The table below lists the change in volume per atom, substitution energy, density of states near the Fermi level and distance to the site's neighbours of 9 sodium-doped crystals, and every value in it was calculated with PBE in VASP 6.6.1.

```
crystal    crystal structure                      defect  change in volume (%)  substitution energy (eV)  DOS within 0.4 eV of the Fermi level (states/eV per atom)  mean distance to neighbours (Å)
ZrHfN2                P4/mmm  Na-doped, cell of 32 atoms                 0.218                     1.783                                                      0.304                            2.351
HfTaNbC3                P3m1  Na-doped, cell of 24 atoms                 0.281                     4.919                                                      0.267                            2.376
Ca4AlBi                 P4mm  Na-doped, cell of 24 atoms                 0.728                     0.526                                                      0.618                            3.553
SrCa3Mg8                P3m1  Na-doped, cell of 36 atoms                -0.135                     0.554                                                      0.680                            3.737
BaCaNb2O6               P4mm  Na-doped, cell of 40 atoms                -0.721                     0.677                                                      0.252                            2.688
CaPt2            cubic Laves  Na-doped, cell of 24 atoms                -0.503                     1.263                                                      0.565                            3.215
ZrHfTi2N4               P2/m  Na-doped, cell of 32 atoms                -0.298                     2.306                                                      0.368                            2.304
ZrHfTiN3                P3m1  Na-doped, cell of 24 atoms                -0.279                     2.070                                                      0.332                            2.330
ZrTiC2                  R-3m  Na-doped, cell of 28 atoms                 0.359                     6.854                                                      0.288                            2.421
```

If we sort the table by substitution energy, Na-doped ZrTiC2 comes out on top with 6.854 eV, and Na-doped Ca4AlBi sits at the bottom with 0.526 eV. In most cases, the crystal with the larger distance to the site's neighbours of a pair is also the one whose substitution energy is lower, so one property tends to fall as the other rises. An exception can be found in Na-doped ZrTiC2 and Na-doped ZrHfTiN3. With 2.421 Å, Na-doped ZrTiC2 has a larger distance to the site's neighbours than Na-doped ZrHfTiN3 with 2.330 Å, yet its substitution energy (6.854 eV) is higher than the substitution energy of Na-doped ZrHfTiN3 (2.070 eV). The mean substitution energy is 0.755 eV for the 4 crystals that contain calcium and 3.586 eV for the crystals that remain.

The defects considered are neutral, and each energy is given for atoms that are exchanged with the pure elements.